### Computed Young's modulus, mean nearest-neighbour distance and bulk modulus for a set of crystals that contain mercury

For 18 crystals that contain mercury, the Young's modulus, mean nearest-neighbour distance and bulk modulus were calculated with MACE-MPA-0. The program used was MACE 0.3.16. The table below shows the results.

```
crystal               Young's modulus (GPa)  mean nearest-neighbour distance (Å)  bulk modulus (GPa)
Ba3Ca3Hg4 (Amm2)                         23                                 3.34                21.8
Al5Hg (P2/m)                             30                                 2.82                65.2
LuYHg6 (R-3m)                            30                                 3.09                56.8
ZnCdHgTe3 (P3m1)                         38                                 2.78                36.9
Mg3Hg3Se5S (P31m)                        41                                 2.59                44.0
Cu4Hg2GePbSe2S6 (Cm)                     46                                 2.37                55.4
Mg5ZnHg2Se4S4 (Imm2)                     46                                 2.50                48.6
MgZn2HgSe4 (Pmm2)                        50                                 2.54                48.4
Zn5HgTe6 (P3m1)                          51                                 2.70                44.5
Mg3Hg5O8 (Pm)                            53                                 2.10                86.1
ZnHgS2 (P3m1)                            56                                 2.42                56.7
MnCuHg2 (P4/mmm)                         57                                 2.83                83.2
Zn4HgSeS4 (R3m)                          69                                 2.39                61.2
Zn7HgS8 (P3m1)                           75                                 2.37                66.9
Hg4Pd5 (I4/mmm)                          76                                 2.81                94.7
TiHgB2O6 (R-3)                           81                                 1.55               111.9
Li4Hg2SiGeO8 (Pm)                        90                                 1.86                72.1
AlInHgO4 (R3m)                           93                                 2.03               139.2
```

The largest mean nearest-neighbour distance in the table belongs to Ba3Ca3Hg4 (3.34 Å), and the smallest to TiHgB2O6 (1.55 Å). The Young's modulus and the mean nearest-neighbour distance tend to move in opposite directions: a higher Young's modulus usually goes with a smaller mean nearest-neighbour distance. Compare Hg4Pd5 and Cu4Hg2GePbSe2S6. Hg4Pd5 has the higher Young's modulus, 76 GPa against 46 GPa. Its mean nearest-neighbour distance, however, is larger: 2.81 Å against 2.37 Å. These calculations say nothing about whether every crystal listed can actually be made. Some are known only from calculations.